The table lists the distance to the site's neighbours, density of states near the Fermi level and change in volume per atom of 13 bismuth-doped crystals. All values were calculated with PBEsol in VASP.

```
crystal     crystal structure                      defect  mean distance to neighbours (Å)  DOS within 0.4 eV of the Fermi level (states/eV per atom)  change in volume (%)
IrRuO4                P-42_1m  Bi-doped, cell of 24 atoms                            2.147                                                       0.54                  5.04
MoN                   WC type  Bi-doped, cell of 36 atoms                            2.397                                                       0.53                  3.66
TiMoN2                  P-6m2  Bi-doped, cell of 36 atoms                            2.365                                                       0.43                  3.76
WN                     P6_3mc  Bi-doped, cell of 32 atoms                            2.408                                                       0.42                  3.53
LiMnPd2               Heusler  Bi-doped, cell of 32 atoms                            2.734                                                       0.37                  3.34
TaSiC2                 P6_3mc  Bi-doped, cell of 32 atoms                            2.299                                                       0.34                  3.95
Li3Pb                   Fm-3m  Bi-doped, cell of 32 atoms                            2.862                                                       0.32                  0.21
Au5Sb                     R32  Bi-doped, cell of 24 atoms                            3.011                                                       0.29                  1.05
Pt2Si                  I4/mmm  Bi-doped, cell of 24 atoms                            2.705                                                       0.25                  4.83
Ag2F                CdI2 type  Bi-doped, cell of 27 atoms                            2.523                                                       0.17                  3.11
Si5Ge2SnC4               P3m1  Bi-doped, cell of 36 atoms                            2.489                                                       0.15                  3.83
SiGe2Sn                  P3m1  Bi-doped, cell of 36 atoms                            2.712                                                       0.15                  1.28
Si3GeC2                  C222  Bi-doped, cell of 24 atoms                            2.500                                                       0.10                  2.88
```

The change in volume per atom largely runs against the distance to the site's neighbours. Crystals with a larger distance to the site's neighbours mostly show a smaller change in volume per atom. Compare Bi-doped Pt2Si with Bi-doped MoN. The distance to the site's neighbours of Bi-doped Pt2Si is larger, at 2.705 Å against 2.397 Å. But its change in volume per atom is larger, at 4.83 % against 3.66 %.